The table holds calculated Poisson's ratio and lattice parameter a of 11 crystals of space group P31m that contain tellurium. Method: PBEsol. Program: unnamed code.

```
crystal      Poisson's ratio  a (Å)
Zn6Te3SeS2            0.3040  7.045
Zn5CdTe6              0.3062  7.495
MgZn5Te3S3            0.3175  7.043
MgZn2Cd3Te6           0.3371  7.753
Mg3Zn2CdTe6           0.3422  7.719
Mg2ZnCd3Te6           0.3473  7.843
Mg3ZnCd2Te6           0.3493  7.822
Li2Al3AgTe6           0.3515  6.973
LiAl3Ag2Te6           0.3519  6.981
Cd6Te3Se2S            0.3612  7.640
Cd6Te3SeS2            0.3639  7.585
```

The Poisson's ratio and the lattice parameter a show no clear relation in this table. The crystals that contain cadmium number 7. Their lattice parameter a is 7.694 Å on average, against 7.011 Å for the others. The lattice parameter a is largest for Mg2ZnCd3Te6 (7.843 Å) and smallest for Li2Al3AgTe6 (6.973 Å).